The values of mean nearest-neighbour distance and band gap below were calculated, not measured. They cover 10 crystals that contain calcium and were obtained with optB88-vdW in CP2K 2026.2.

| crystal | structure | mean nearest-neighbour distance (Å) | band gap (eV) |
|---|---|---|---|
| CaGa2 | P6_3/mmc | 2.79 | 0.0 |
| CaSn | Cmcm | 3.13 | 0.0 |
| CaLa2Zr | P-3m1 | 3.45 | 0.0 |
| CaCO3 | R-3c | 1.52 | 5.2 |
| Ca3BiN | Pm-3m | 2.66 | 0.4 |
| Ca2AsP5 | Cm | 2.42 | 0.0 |
| CaAsP2 | C2/m | 2.45 | 0.0 |
| SrCaTi2O6 | I-42m | 2.08 | 2.1 |
| Ca2TaBiO6 | I4/m | 2.11 | 2.7 |
| CaZrO3 | cubic perovskite | 2.24 | 3.3 |

As a tendency, a larger band gap goes with a smaller mean nearest-neighbour distance. One exception involves Ca3BiN and Ca2AsP5. Of the two, Ca3BiN has the larger band gap, 0.4 eV to 0.0 eV. Its mean nearest-neighbour distance, at 2.66 Å, is larger than the 2.42 Å of Ca2AsP5. The mean band gap is 3.3 eV among the 4 crystals that contain oxygen. It is 0.1 eV among the others.